Each of the 8 crystals that contain copper below appears with its Young's modulus, density, Debye temperature and mean nearest-neighbour distance, computed with PET-OMAD-S in UPET.

```json
[
  {"crystal": "Li3Cu", "structure": "Cu3Au type", "Young's modulus (GPa)": 31.11, "density (g/cm³)": 2.353, "elastic Debye temperature (K)": 304.25, "mean nearest-neighbour distance (Å)": 2.761},
  {"crystal": "CuAgPdBi", "structure": "P3m1", "Young's modulus (GPa)": 41.19, "density (g/cm³)": 10.985, "elastic Debye temperature (K)": 146.90, "mean nearest-neighbour distance (Å)": 2.695},
  {"crystal": "AlCuSe2", "structure": "I-42d", "Young's modulus (GPa)": 71.24, "density (g/cm³)": 4.845, "elastic Debye temperature (K)": 283.14, "mean nearest-neighbour distance (Å)": 2.396},
  {"crystal": "Al2NiCu", "structure": "R3m", "Young's modulus (GPa)": 103.06, "density (g/cm³)": 5.613, "elastic Debye temperature (K)": 370.46, "mean nearest-neighbour distance (Å)": 2.465},
  {"crystal": "Sc4Cu3Ru", "structure": "Im-3m", "Young's modulus (GPa)": 118.56, "density (g/cm³)": 5.999, "elastic Debye temperature (K)": 360.33, "mean nearest-neighbour distance (Å)": 2.767},
  {"crystal": "GaCu6Si", "structure": "Pmm2", "Young's modulus (GPa)": 137.02, "density (g/cm³)": 8.460, "elastic Debye temperature (K)": 361.95, "mean nearest-neighbour distance (Å)": 2.522},
  {"crystal": "AlIn2Cu3O6", "structure": "C2/m", "Young's modulus (GPa)": 143.73, "density (g/cm³)": 6.112, "elastic Debye temperature (K)": 429.30, "mean nearest-neighbour distance (Å)": 1.897},
  {"crystal": "ZrCu2WO6", "structure": "R-3", "Young's modulus (GPa)": 192.66, "density (g/cm³)": 7.449, "elastic Debye temperature (K)": 464.85, "mean nearest-neighbour distance (Å)": 1.959}
]
```

Among these crystals, the highest Debye temperature belongs to ZrCu2WO6, at 464.85 K, and the lowest to CuAgPdBi, at 146.90 K. Where the Debye temperature is higher, the Young's modulus is in most cases higher too. For Li3Cu and CuAgPdBi, the tendency is reversed. Although Li3Cu has the higher Debye temperature (304.25 K against 146.90 K), its Young's modulus of 31.11 GPa is lower than that of CuAgPdBi, 41.19 GPa.

These results say nothing about whether each crystal can be made. Several exist only on paper.